## Calculated defect formation energy and density of states near the Fermi level for point defects in crystals that contain magnesium

We calculated defect formation energy and density of states near the Fermi level for 9 point defects in crystals that contain magnesium with PBEsol in GPAW 26.7.0, and the results are collected in the table below.

```
crystal   crystal structure                                                              defect  defect formation energy (eV)  DOS within 0.4 eV of the Fermi level (states/eV per atom)
Mg2AsH               P4/mmm                                        As vacancy, cell of 31 atoms                           2.9                                                      0.124
MgNiH2               P4/mmm  H vacancy, +1% biaxial strain in the (001) plane, cell of 31 atoms                           0.3                                                      0.177
MgZn2           cubic Laves                                        Mg vacancy, cell of 23 atoms                           1.1                                                      0.274
MgCuPI                 Pmm2                                  Cu-on-P antisite, cell of 32 atoms                           1.1                                                      0.377
CaMg14Mn               Amm2                                    C interstitial, cell of 33 atoms                           0.5                                                      0.503
NaMg4Sc               F-43m                                 Mg-on-Sc antisite, cell of 24 atoms                          -0.4                                                      0.721
LuMg6Sc               P-6m2                          Mg vacancy (site 1 of 2), cell of 23 atoms                           1.5                                                      0.812
MgSc                   R-3m                                   Mg interstitial, cell of 33 atoms                           1.7                                                      1.008
Y2Mg                    R32           Mg-on-Y antisite (next to 6 Mg and 6 Y), cell of 24 atoms                           0.1                                                      1.323
```

We could not find any clear link between density of states near the Fermi level and defect formation energy in these results. Averaged over the 3 crystals that contain scandium, the density of states near the Fermi level is 0.847 states/eV per atom. The others average 0.463 states/eV per atom.

For the record, the defects carry no charge, and the energies assume atoms are exchanged with the pure elements.